This entry lists 10 point defects in crystals that contain titanium together with their distance to the site's neighbours and change in volume per atom, which I obtained from PBEsol calculations in Quantum ESPRESSO 7.5.

| crystal | crystal structure | defect | mean distance to neighbours (Å) | change in volume (%) |
|---|---|---|---|---|
| HfTi3O8 | Cm | 16.7% Sb | 1.999 | 2.8 |
| Ti2ReB2 | P4/mbm | 12.5% F | 2.110 | 1.9 |
| ZrTiSi2Ge2 | C2 | 25% Al | 2.815 | 1.8 |
| TiC | rock salt | Ta-doped, cell of 32 atoms | 2.168 | 0.7 |
| Ti2VN3 | I4/mmm | Fe-doped, cell of 30 atoms | 2.125 | 0.4 |
| Ti3IrSi4 | Pm | Zn-doped, cell of 32 atoms | 2.574 | 0.3 |
| ZrTiO4 | Pnc2 | Hf-doped, cell of 24 atoms | 2.080 | 0.0 |
| TiTa7Al2C6 | P3m1 | 5.56% N | 2.190 | -0.1 |
| Ti4AlN3 | P6_3/mmc | 16.7% Ge | 2.865 | -0.3 |
| Ti4Al2BC | P-3m1 | N-doped, cell of 32 atoms | 2.086 | -0.7 |

I see no clear relation between the distance to the site's neighbours and the change in volume per atom in this table. Mean change in volume per atom: -0.4 % over the 3 crystals that contain aluminium, 1.1 % over the rest. I note that Ti2ReB2 with 12.5% F and N-doped Ti4Al2BC share nearly the same distance to the site's neighbours (2.110 Å, 2.086 Å) but differ clearly in change in volume per atom (1.9 %, -0.7 %).